The formation energies of selected crystals that contain platinum, as calculated

For 12 crystals that contain platinum, we report the formation energies as obtained from calculations with PBE, run in CP2K. The mean atomic mass listed here follows from the formula and is therefore independent of the calculations.

| crystal | formation energy (eV/atom) | mean atomic mass (u) |
|---|---|---|
| PtWGe (Amm2) | 0.09 | 151 |
| Pd2Pt3 (I4/mmm) | -0.01 | 160 |
| PtSi (P2_13) | -0.44 | 112 |
| CoPt5Si5Ge (Pm) | -0.50 | 104 |
| ZrPtSiGe (Pmn2_1) | -0.62 | 97 |
| PdPt3Si2Ge2 (Cc) | -0.56 | 112 |
| Pt4SiGe (Pmmn) | -0.30 | 147 |
| Al5Cu3Pt2 (P4/mmm) | -0.48 | 72 |
| AlPt (R-3m) | -0.78 | 111 |
| PtBi2 (P31m) | -0.14 | 204 |
| PtRu4 (P-3m1) | 0.00 | 120 |
| AlPt (CsCl type) | -0.94 | 111 |

Looking at the mean atomic mass and the formation energy side by side, the two tend to increase together: a higher mean atomic mass mostly comes with a higher formation energy. One departure from this trend is AlPt (R-3m): its mean atomic mass of 111 u is higher than that of Al5Cu3Pt2 (72 u), yet its formation energy, -0.78 eV/atom, is lower than the -0.48 eV/atom of Al5Cu3Pt2.